The table below lists the distance to the site's neighbours, change in volume per atom and maximum gap near the Fermi level I have calculated so far for 11 fluorine-doped crystals, using PBE in the unnamed plane-wave code.

| crystal | crystal structure | defect | mean distance to neighbours (Å) | change in volume (%) | max. gap near the Fermi level (eV) |
|---|---|---|---|---|---|
| Li2PdO2 | Immm | F-doped, cell of 45 atoms | 2.103 | 1.02 | 0.348 |
| MnO | R-3m | F-doped, +4.5% biaxial strain in the (0001) plane, cell of 32 atoms | 2.381 | 0.81 | 0.534 |
| MgZn7O8 | Pm | F-doped, cell of 32 atoms | 2.198 | 1.97 | 0.885 |
| GaInO3 | R-3 | F-doped, cell of 40 atoms | 2.291 | 1.74 | 1.252 |
| TaNO | P2_1/c | F-doped, cell of 24 atoms | 2.201 | 0.62 | 1.910 |
| Mg2ZnO3 | P-3m1 | F-doped, cell of 24 atoms | 2.273 | 3.54 | 2.270 |
| Ta2O5 | Cmmm | F-doped, cell of 28 atoms | 2.042 | 0.41 | 2.281 |
| Nb2O5 | Pbam | F-doped, cell of 28 atoms | 1.923 | -0.52 | 2.636 |
| Si3GeO8 | P2/m | F-doped, cell of 48 atoms | 1.989 | 2.55 | 3.147 |
| YTaO4 | P2/c | F-doped, cell of 24 atoms | 2.178 | 0.89 | 3.901 |
| SiO2 | I-42d | F-doped, cell of 24 atoms | 1.870 | 3.62 | 4.927 |

Among these results, F-doped Li2PdO2 has the smallest maximum gap near the Fermi level (0.348 eV) and F-doped SiO2 the largest maximum gap near the Fermi level (4.927 eV). Broadly, a crystal with a larger maximum gap near the Fermi level has a smaller distance to the site's neighbours in these results. The trend does not hold for F-doped Mg2ZnO3 and F-doped Li2PdO2. Although the maximum gap near the Fermi level of F-doped Mg2ZnO3 is larger (2.270 eV compared with 0.348 eV), its distance to the site's neighbours of 2.273 Å is larger than the 2.103 Å of F-doped Li2PdO2.